**Table of formation energies for crystals of space group Cm**

The table holds formation energies for 9 crystals of space group Cm. The values come from PBEsol calculations run in GPAW. The formula alone determines the mean atomic mass given in the table.

| crystal | formation energy (eV/atom) | mean atomic mass (u) |
|---|---|---|
| ZrSi2Ge3 | -0.02 | 61 |
| Si3Ge4C | 0.27 | 48 |
| Si5Ge6Pb | 0.10 | 65 |
| Li3Fe3Se4 | -0.42 | 50 |
| Al5Ni2Cu3 | -0.39 | 44 |
| AlB6P3N4 | -0.51 | 17 |
| Ge4As2IBr | -0.09 | 81 |
| MgTiSe3 | -1.05 | 62 |
| Cd6SeS5 | -0.63 | 76 |

Formation energy ranges from -1.05 eV/atom for MgTiSe3 to 0.27 eV/atom for Si3Ge4C. In this table, formation energy and mean atomic mass show no clear relation. Mean formation energy: 0.07 eV/atom for the 4 crystals that contain germanium, -0.60 eV/atom for the rest.